Films with (10-10) faces, with calculated band gap, ionisation energy and electron affinity

The band gap, ionisation energy and electron affinity listed here for 9 films with (10-10) faces are calculated values. We obtained them with HSE06@PBE in GPAW 26.7.0. Before these calculations, all structures had been relaxed with LDA.

| crystal | crystal structure | film | band gap (eV) | ionisation energy (eV) | electron affinity (eV) |
|---|---|---|---|---|---|
| Ga3As2N(10-10) | – | 10 Å, N at the surface | 0.61 | 5.1 | 4.5 |
| GaP(10-10) | wurtzite | 6.6 Å | 2.11 | 5.7 | 3.6 |
| CdTe(10-10) | wurtzite | 11.8 Å | 2.02 | 5.6 | 3.6 |
| GaAs(10-10) | wurtzite | 6.9 Å | 1.76 | 5.3 | 3.5 |
| MgS(10-10) | P6_3mc | 10.3 Å | 3.61 | 6.8 | 3.2 |
| SiGe3(10-10) | P6_3mc | 6.8 Å, H-capped | 1.74 | 4.9 | 3.2 |
| InP(10-10) | wurtzite | 3.6 Å | 2.53 | 5.7 | 3.1 |
| SiC(10-10) | wurtzite | 13.3 Å, H-capped | 3.55 | 5.6 | 2.0 |
| K2BrCl(10-10) | R-3m | 5.1 Å | 4.98 | 6.3 | 1.3 |

K2BrCl(10-10) has the largest band gap in the table, at 4.98 eV. The smallest band gap belongs to Ga3As2N(10-10), at 0.61 eV. As a rule, the ionisation energy is higher where the band gap is larger. This is a tendency, not a strict law. SiC(10-10) and GaP(10-10) go against this tendency. SiC(10-10) has the larger band gap of the two (3.55 eV against 2.11 eV), yet its ionisation energy (5.6 eV) is lower than that of GaP(10-10) (5.7 eV).